In the following table, 15 films with (11-20) faces that contain oxygen are compared by their minimum direct gap and surface energy, as calculated with r2SCAN in VASP 6.6.1.

```
crystal	crystal structure	film	minimum direct gap (eV)	surface energy (J/m²)
Al3GaO6(11-20)	R-3	7.3 Å	3.8	1.73
MgO(11-20)	wurtzite	13.2 Å	3.8	1.58
CuRhO2(11-20)	R-3m	9.2 Å	0.3	1.53
ScInO3(11-20)	P3m1	6.7 Å	2.5	1.52
LuYO3(11-20)	P3m1	3.6 Å	3.4	1.41
Al2O3(11-20)	R3m	6.0 Å	4.8	1.31
InGaZnO4(11-20)	R3m	8.2 Å	2.0	1.26
GaCuO2(11-20)	R-3m	5.9 Å	1.0	1.14
LiNbO3(11-20)	R3c	5.1 Å	4.0	1.03
Li2TaNbO6(11-20)	R-3	5.2 Å	3.9	1.02
BaSrO2(11-20)	P-6m2	5.5 Å	1.2	0.95
LaCuO2(11-20)	R-3m	5.8 Å	2.0	0.88
TiO2(11-20)	P6_222	12.4 Å	3.6	0.75
SrZrO2(11-20)	R3m	5.5 Å	0.2	0.52
CdHClO(11-20)	P6_3mc	9.1 Å	3.5	0.49
```

Within this set, the minimum direct gap does not follow the surface energy in any recognizable way. A similar surface energy, 1.53 J/m² for CuRhO2(11-20) and 1.52 J/m² for ScInO3(11-20), does not imply a similar minimum direct gap here, since the values are 0.3 eV and 2.5 eV.